Films with (11-20) faces compared by band gap, electron affinity and ionisation energy

Here are 6 films with (11-20) faces, each with its band gap, electron affinity and ionisation energy. None of these numbers is measured. They come from HSE03 calculations that I ran in the unnamed plane-wave code. The structures themselves come from an earlier relaxation with PBE.

```
crystal           crystal structure    film  band gap (eV)  electron affinity (eV)  ionisation energy (eV)
ZnAlInO4(11-20)                 R3m   6.6 Å          2.980                   4.071                    7.05
Mg3HgSeS3(11-20)               P3m1  10.3 Å          2.554                   3.819                    6.37
MgZn3O4(11-20)                 R-3m   6.1 Å          1.740                   4.012                    5.75
Ga5As2P3(11-20)                 R3m   7.9 Å          1.684                   3.864                    5.55
GaInAs2(11-20)                 P3m1  10.5 Å          1.295                   3.991                    5.29
InBPN(11-20)                   P3m1   6.8 Å          1.024                   4.105                    5.13
```

Of all the crystals in the table, ZnAlInO4(11-20) has the largest band gap, 2.980 eV. The smallest band gap, 1.024 eV, belongs to InBPN(11-20). Ranking these crystals by band gap gives precisely the same ranking as by ionisation energy.